The outward shift of the neighbours, maximum shift of a host atom and defect formation energy of indium vacancies in crystals that contain phosphorus from calculation

Each of the 10 indium vacancies in crystals that contain phosphorus in the table has been treated with PET-OMat-S in UPET 0.3.1, and the outward shift of the neighbours, maximum shift of a host atom and defect formation energy given there are the results of these calculations.

```
crystal     crystal structure                                               defect  mean outward shift of neighbours (Å)  max. shift of a host atom (Å)  defect formation energy (eV)
InP3                     R-3m                         In vacancy, cell of 31 atoms                                 0.048                          0.101                           2.2
GaIn4As2P3                 Cm  In vacancy (next to 3 As and 1 P), cell of 29 atoms                                -0.324                          0.364                           3.3
InBSbP                    R3m                         In vacancy, cell of 27 atoms                                -0.375                          0.409                           2.2
In6As5P                  P3m1           In vacancy (site 1 of 6), cell of 35 atoms                                -0.261                          0.361                           3.1
In4Sb3P                  Pmm2          In vacancy (next to 4 Sb), cell of 31 atoms                                -0.498                          0.521                           2.1
Al2In2As3P                R3m  In vacancy (next to 1 As and 3 P), cell of 31 atoms                                -0.149                          0.163                           3.7
InP               zinc blende                         In vacancy, cell of 31 atoms                                -0.169                          0.169                           3.7
GaInP2                   P3m1                         In vacancy, cell of 35 atoms                                -0.277                          0.348                           3.7
In2SbP                   P3m1  In vacancy (next to 3 P and 1 Sb), cell of 35 atoms                                -0.192                          0.493                           2.6
In7As6P                    R3           In vacancy (site 1 of 3), cell of 27 atoms                                -0.223                          0.257                           3.3
```

At the upper end of the outward shift of the neighbours values stands the In vacancy in InP3 with 0.048 Å. The lower end is held by the In vacancy in In4Sb3P, with -0.498 Å. Where the outward shift of the neighbours is larger, the maximum shift of a host atom is usually smaller. A comparison of the In vacancy in In2SbP with the In vacancy in GaInP2 runs the other way. With -0.192 Å against -0.277 Å, the outward shift of the neighbours of the In vacancy in In2SbP is larger, while its maximum shift of a host atom, 0.493 Å against 0.348 Å, is larger.

All defects considered here are neutral. Their energies are given for atoms exchanged with the pure elements.